Computed degree of spin polarisation near the Fermi level and density of states near the Fermi level for a set of crystals of four elements

For 7 crystals of four elements, the degree of spin polarisation near the Fermi level and density of states near the Fermi level listed here were calculated with LDA (VWN), using FLEUR MaX-R8.1. Before these calculations, the structures were relaxed with another method, LDA. Only the mean atomic mass was not calculated, since it follows directly from the formula.

```
crystal     structure  degree of spin polarisation (%)  mean atomic mass (u)  DOS within 0.2 eV of the Fermi level (states/eV per atom)
Mn2Co4GeSb       R-3m                            16.40                    67                                                       0.61
Mn2Co4SiSb       R-3m                            26.81                    62                                                       0.75
Sr2RuPbO6        I4/m                            80.55                    58                                                       0.32
Mn2CoAuO4        Pmmm                            26.16                    54                                                       0.41
VMn2AuO4         Pmmm                            38.91                    53                                                       0.51
TiMn2AuO4        Pmmm                            61.38                    52                                                       0.23
Sr2RuSnO6        I4/m                            95.69                    49                                                       0.50
```

- Where the degree of spin polarisation near the Fermi level is higher, the mean atomic mass is usually lower.
- One exception is Sr2RuPbO6: its degree of spin polarisation near the Fermi level is higher than that of VMn2AuO4 (80.55 % against 38.91 %), yet its mean atomic mass, 58 u, is higher than that of VMn2AuO4, 53 u.
- Among the 3 crystals that contain cobalt, the mean degree of spin polarisation near the Fermi level is 23.12 %, compared with 69.13 % for the remaining ones.